Memo on refractive index at 589 nm with excitons and exciton binding energy of crystals of space group C2/m

The refractive index at 589 nm with excitons and exciton binding energy of 6 crystals of space group C2/m are tabulated below. I obtained them from calculations with G0W0+BSE, carried out in VASP. Structural relaxation was done separately, with r2SCAN, before the calculations reported here. The column with the mean atomic mass comes from the formula alone.

\begin{tabular}{lrrr}
\hline
crystal & mean atomic mass (u) & refractive index at 589 nm, with excitons & binding energy of the lowest direct exciton (eV) \\
\hline
LiN3 & 12.24 & 1.73 & 3.0 \\
NaN3 & 16.25 & 1.59 & 3.8 \\
Al2O3 & 20.39 & 1.70 & 0.7 \\
MgV2O6 & 24.69 & 2.07 & 2.0 \\
ZrHf2TiO8 & 52.01 & 2.18 & 0.6 \\
MgTa2O6 & 53.58 & 1.99 & 1.5 \\
\hline
\end{tabular}

I find the largest exciton binding energy for NaN3, 3.8 eV, and the smallest exciton binding energy for ZrHf2TiO8, 0.6 eV. I see a tendency for the mean atomic mass to run against the exciton binding energy: where the exciton binding energy is larger, the mean atomic mass is mostly lower. One exception is NaN3: its exciton binding energy is larger than that of LiN3 (3.8 eV against 3.0 eV), yet its mean atomic mass is higher (16.25 u against 12.24 u).